Here we look at 8 films that contain silicon. For each one, the table gives the band gap, surface energy relative to the bulk and H2 and electron affinity as calculated with PBE using GPAW 26.7.0.

```
crystal	crystal structure	film	band gap (eV)	surface energy against bulk and H2 (J/m²)	electron affinity (eV)
SiC(11-20)	wurtzite	4.6 Å, H-capped	3.69	0.0	1.798
SiGe3(11-20)	R3m	4.0 Å, H-capped	1.98	0.3	3.011
SiGe4(100)	C2/m	5.8 Å, H-capped	1.60	0.4	3.410
Si5Ge(11-20)	P3m1	5.9 Å, H-capped	1.51	0.2	3.334
SiGe(010)	Amm2	5.9 Å, H-capped	1.39	0.2	3.292
Si3Ge(11-20)	R3m	7.8 Å, H-capped	1.21	0.2	3.486
SiGe2(100)	C2/m	12.0 Å, H-capped	0.95	0.3	3.473
SiGe2Sn(11-20)	R3m	8.4 Å, H-capped	0.95	0.2	3.635
```

Next, compare band gap and electron affinity. In this table, a larger band gap usually goes along with a smaller electron affinity. Not every pair follows it. Compare SiGe4(100) and SiGe(010): the band gap of SiGe4(100) is 1.60 eV, that of SiGe(010) is 1.39 eV, but for the electron affinity we find 3.410 eV for SiGe4(100) and 3.292 eV for SiGe(010), so the electron affinity of SiGe4(100) is larger.